The table below lists the density of states near the Fermi level and work function of 18 films with (110) faces, as calculated with LDA in CP2K 2026.2. Relaxation of the crystal structures had been carried out beforehand with PBE.

```
crystal         crystal structure                    film  DOS within 0.2 eV of the Fermi level (states/eV per atom)  work function (eV)
Zr5CN4(110)                I4/mmm                   9.2 Å                                                      0.327               2.887
NiSi2(110)               fluorite                   3.8 Å                                                      0.343               4.668
LaHg(110)               CsCl type                  11.1 Å                                                      1.243               3.270
TiZn2Cu(110)                    –  8 Å, Ti at the surface                                                      1.071               4.758
Ga2Ni3Sb2(110)               C2/m                   7.3 Å                                                      0.510               4.621
Al2Cu(110)                   Immm                   4.5 Å                                                      0.544               4.471
TiVSi4(110)                  F222                   6.1 Å                                                      0.848               4.487
AlCu2Mo(110)               P4/mmm                   5.9 Å                                                      0.684               4.787
YAlSi(110)                   Cmcm                   3.7 Å                                                      0.837               3.411
FeCo(110)               CsCl type                   8.0 Å                                                      0.692               4.570
Al2CoNi(110)               P4/mmm                   8.2 Å                                                      0.584               4.930
TiAl(110)                  P4/mmm                  12.0 Å                                                      0.954               4.162
Zn2CuAg(110)                    –  8 Å, Ag at the surface                                                      0.371               4.777
MgCd(110)                    Pmma                   8.2 Å                                                      0.366               4.014
TiCu(110)                  P4/nmm                   8.8 Å                                                      0.860               4.545
AlNiCu(110)          half-Heusler                   7.9 Å                                                      0.546               4.605
LaAlGe(110)                I4_1md                   6.2 Å                                                      0.427               3.630
AlNi(110)               CsCl type                   8.2 Å                                                      0.536               4.844
```

Among the crystals listed, LaHg(110) has the highest density of states near the Fermi level, at 1.243 states/eV per atom, and Zr5CN4(110) the lowest, at 0.327 states/eV per atom. The work function does not appear to follow the density of states near the Fermi level in any systematic way for the crystals listed here. The 4 crystals that contain titanium have a mean density of states near the Fermi level of 0.933 states/eV per atom, against 0.572 states/eV per atom for the remaining entries.